# Point defects in crystals that contain silicon: maximum atomic spin moment and maximum gap near the Fermi level

The following table brings together 7 point defects in crystals that contain silicon, with maximum atomic spin moment and maximum gap near the Fermi level for each, as calculated with SCAN in the program VASP 6.6.1. These calculations started from structures already relaxed with PBE.

| crystal | crystal structure | defect | max. spin moment of an atom (μB) | max. gap near the Fermi level (eV) |
|---|---|---|---|---|
| Si2N2O | Cmc2_1 | Ge-doped, cell of 40 atoms | 0.4 | 2.708 |
| Si3Ge3N8 | R3 | Si vacancy, cell of 27 atoms | 0.6 | 1.687 |
| SnSiO4 | C222_1 | H interstitial, cell of 25 atoms | 0.4 | 1.653 |
| SiO2 | P3_121 | 16.7% Al | 0.2 | 5.421 |
| Si2GeN4 | P2_1/m | Si vacancy (site 1 of 2), cell of 27 atoms | 0.8 | 2.333 |
| Si3N4 | P6_3/m | C-doped, cell of 28 atoms | 0.4 | 2.484 |
| SiGeO4 | P2_1 | B-doped, cell of 24 atoms | 0.3 | 4.029 |

Of all the crystals listed, SiO2 with 16.7% Al has the largest maximum gap near the Fermi level, namely 5.421 eV, and the H interstitial in SnSiO4 the smallest, namely 1.653 eV. In most cases, the crystals with the larger maximum atomic spin moment turn out to be the ones with the smaller maximum gap near the Fermi level. The trend does not always hold. The Si vacancy in Si2GeN4 has a larger maximum atomic spin moment than the H interstitial in SnSiO4 (0.8 μB against 0.4 μB), yet its maximum gap near the Fermi level is larger: 2.333 eV compared with 1.653 eV.